Collected here are 17 crystals that contain gallium together with their elastic constant C33, bulk modulus and formation energy, as calculated in VASP with PBE.

| crystal | C33 (GPa) | bulk modulus (GPa) | formation energy (eV/atom) |
|---|---|---|---|
| Al2Ga3InP3N3 (P31m) | 217.54 | 103.9 | −0.4014 |
| Ga2AsP (P3m1) | 154.74 | 68.2 | −0.3640 |
| ScGa3O6 (R3) | 284.26 | 185.8 | −2.2177 |
| GaInN2 (R-3m) | 381.12 | 178.5 | 0.2124 |
| AlGa3P4 (P-4m2) | 125.41 | 78.4 | −0.4716 |
| BaGaAgF6 (P312) | 53.24 | 49.6 | −2.6897 |
| GaAuO2 (P6_3/mmc) | 399.82 | 151.6 | −1.1605 |
| AlGa2As2P (P3m1) | 142.02 | 67.8 | −0.4132 |
| Ti2GaCuO6 (R3) | 245.84 | 168.2 | −2.2742 |
| YGaN2 (P3m1) | 173.58 | 118.5 | −0.8250 |
| Al2Ga3InN6 (P-4m2) | 239.80 | 168.3 | −0.6441 |
| GaAlN2 (R3m) | 395.61 | 182.5 | −0.9205 |
| AlGaCoRu (P4mm) | 301.12 | 188.7 | −0.4458 |
| GaInN2 (P4/mmm) | 266.76 | 172.6 | 0.2671 |
| GaAs (P4/mmm) | 65.97 | 53.6 | 0.1817 |
| GaMoSi (P3_212) | 414.86 | 176.7 | −0.2759 |
| Ga3BiAs2 (I-4m2) | 77.92 | 49.4 | −0.1743 |

Crystals with a higher elastic constant C33 tend to have a higher bulk modulus as well. Not every pair fits, however. Compared with ScGa3O6, GaAuO2 has the higher elastic constant C33, 399.82 GPa against 284.26 GPa, and still its bulk modulus of 151.6 GPa is lower than the 185.8 GPa of ScGa3O6. Among these crystals, BaGaAgF6 has the lowest elastic constant C33, 53.24 GPa, and GaMoSi the highest, 414.86 GPa. The mean elastic constant C33 is 110.16 GPa for the 4 crystals that contain arsenic and 269.15 GPa for those that do not.